**Table of volume per atom and density, crystals of space group I4/m that contain silver**

Calculated values of volume per atom and density follow for 6 crystals of space group I4/m that contain silver. Method: PBEsol. Program: VASP. Mean atomic mass comes from the chemical formula, not from the calculations.

| crystal | volume per atom (Å³) | mean atomic mass (u) | density (g/cm³) |
|---|---|---|---|
| TaAg4 | 16.63 | 122.5 | 12.23 |
| Ag4Mo | 16.52 | 105.5 | 10.60 |
| ScAg4 | 17.18 | 95.3 | 9.21 |
| Ag4TeSe5 | 20.90 | 95.4 | 7.58 |
| Ag4TeS5 | 18.49 | 71.9 | 6.46 |
| Ga2InAgS4 | 21.25 | 61.3 | 4.79 |

TaAg4 has the highest density in the table, at 12.23 g/cm³. Ga2InAgS4 has the lowest, at 4.79 g/cm³. Crystals with a higher mean atomic mass mostly have a higher density as well. Ag4TeSe5 and ScAg4 go against this. Ag4TeSe5 has the higher mean atomic mass (95.4 u against 95.3 u), yet its density is lower: 7.58 g/cm³ against 9.21 g/cm³. Ag4TeSe5 is less dense than ScAg4 although its atoms are heavier. The reason is volume: 20.90 Å³ per atom for Ag4TeSe5, against 17.18 Å³ for ScAg4. Density is mean atomic mass over volume per atom.